Using PBE as implemented in GPAW 26.7.0, we obtain the defect formation energy and maximum atomic spin moment of 12 point defects in crystals that contain sodium, shown in the table.

```
crystal    crystal structure                                                                        defect  defect formation energy (eV)  max. spin moment of an atom (μB)
Na3ZrF8                 Cmcm                             Zr-on-Na antisite (site 2 of 2), cell of 24 atoms                          -7.2                              0.53
Na2PtO2                 Immm  Na-on-Pt antisite, −1.2% biaxial strain in the (001) plane, cell of 35 atoms                          -0.8                              0.20
Na3HfF8                 Cmcm                            F vacancy (next to 2 F and 4 Na), cell of 23 atoms                          -0.4                              0.37
Na2SeO4                 Fddd                                             Na interstitial, cell of 29 atoms                           0.4                              0.20
NaH                   I4/mmm           Na vacancy, +1% biaxial strain in the (001) plane, cell of 31 atoms                           2.6                              0.03
NaCrSeS                  R3m                                                   S vacancy, cell of 27 atoms                           3.1                              3.09
Na5ReO6                 C2/m                                     O vacancy (site 2 of 2), cell of 35 atoms                           4.6                              0.73
Na6BrCl5                Cmmm                                    Na vacancy (site 4 of 4), cell of 23 atoms                           4.6                              0.16
KNaSb2O6                  R3                                                  Na vacancy, cell of 39 atoms                           4.6                              0.04
NaAuF4                I4/mcm                                                  Au vacancy, cell of 23 atoms                           5.0                              0.29
Cs2NaYF6               Fm-3m                                                  Cs vacancy, cell of 29 atoms                           6.4                              0.06
Na2TaNbO6                R-3                                                  Nb vacancy, cell of 39 atoms                          17.5                              0.36
```

Across the table, the maximum atomic spin moment does not follow the defect formation energy in any clear way. Of all crystals listed, the S vacancy in NaCrSeS shows the largest maximum atomic spin moment, at 3.09 μB, while the Na vacancy in NaH shows the smallest, at 0.03 μB. We treat the defects as neutral and take the pure elements as the reservoirs for exchanged atoms.